# Crystals that contain magnesium: bulk modulus and formation energy

Here we collect calculated bulk modulus and formation energy for 7 crystals that contain magnesium. The calculations used PBE and were run in VASP.

| crystal | structure | bulk modulus (GPa) | formation energy (eV/atom) |
|---|---|---|---|
| MgTiB4 | Immm | 197.05 | -0.525 |
| MgZn4O5 | R-3m | 162.82 | -1.578 |
| BaMgSe2 | R-3m | 45.14 | -1.535 |
| CaMgGe | half-Heusler | 41.49 | -0.495 |
| Mg2Zn2Te3Se | Pmm2 | 40.65 | -0.721 |
| Mg7V | Fm-3m | 40.33 | 0.170 |
| Li4Mg3Hg | Im-3m | 27.92 | -0.153 |

The formation energy is highest for Mg7V (0.170 eV/atom) and lowest for MgZn4O5 (-1.578 eV/atom). The formation energy and the bulk modulus tend to move in opposite directions here: a higher formation energy usually comes with a lower bulk modulus. The trend does not hold for MgTiB4 and BaMgSe2. The formation energy is -0.525 eV/atom for MgTiB4 and -1.535 eV/atom for BaMgSe2, while the bulk modulus is 197.05 GPa and 45.14 GPa respectively, so the bulk modulus of MgTiB4 is higher.